### Distance to the site's neighbours and change in volume per atom across point defects in crystals that contain titanium

This page collects the calculated distance to the site's neighbours and change in volume per atom of 8 point defects in crystals that contain titanium, obtained with r2SCAN in the unnamed plane-wave code.

```
crystal   crystal structure                      defect  mean distance to neighbours (Å)  change in volume (%)
HfTiSi2              Pmn2_1  Ge-doped, cell of 32 atoms                           2.6620                  0.45
Ti4AlN3            P6_3/mmc                      25% In                           2.9820                  1.22
TiC               rock salt  Se-doped, cell of 54 atoms                           2.3689                  2.51
TiTa3C4               Pm-3m  Cl-doped, cell of 32 atoms                           2.4890                  3.72
TiS                 WC type   V-doped, cell of 36 atoms                           2.4494                 -0.61
TiAl3                I4/mmm                    4.17% Hg                           2.8181                  1.08
Ti                      hcp  Zn-doped, cell of 36 atoms                           2.8709                 -0.69
HfTi7Si8                 Pm  Nb-doped, cell of 32 atoms                           2.6478                  0.22
```

In this table, change in volume per atom and distance to the site's neighbours show no clear relation.